**How platinum-doped crystals compare: density of states near the Fermi level and maximum atomic spin moment**

Below are calculated density of states near the Fermi level and maximum atomic spin moment for 7 platinum-doped crystals. The calculations used r2SCAN and ran in the unnamed plane-wave code. The crystal structures were relaxed beforehand with a different method, PBEsol.

| crystal | crystal structure | defect | DOS within 0.4 eV of the Fermi level (states/eV per atom) | max. spin moment of an atom (μB) |
|---|---|---|---|---|
| Sr2TiFeO6 | P4/mmm | Pt-doped, cell of 40 atoms | 0.09 | 3.2 |
| MnNi | CsCl type | Pt-doped, cell of 32 atoms | 0.52 | 3.7 |
| FeNi | P4/mmm | Pt-doped, cell of 32 atoms | 0.56 | 3.0 |
| FeCoNi | I4mm | Pt-doped, cell of 27 atoms | 0.78 | 2.9 |
| Co | hcp | Pt-doped, cell of 36 atoms | 0.80 | 1.9 |
| LaNi5 | P6/mmm | Pt-doped, cell of 36 atoms | 0.81 | 0.5 |
| CoNi4Ru3 | P2/m | Pt-doped, cell of 32 atoms | 1.14 | 2.1 |

The maximum atomic spin moment ranges from 0.5 μB for Pt-doped LaNi5 up to 3.7 μB for Pt-doped MnNi. Crystals with a larger maximum atomic spin moment mostly have a lower density of states near the Fermi level. The rule is not strict, though. Not every crystal fits. Pt-doped MnNi has a larger maximum atomic spin moment than Pt-doped Sr2TiFeO6, 3.7 μB against 3.2 μB. Yet its density of states near the Fermi level is higher, 0.52 states/eV per atom against 0.09 states/eV per atom. Group the crystals by whether they contain iron. The 3 that do have a mean maximum atomic spin moment of 3.0 μB. The others have 2.0 μB.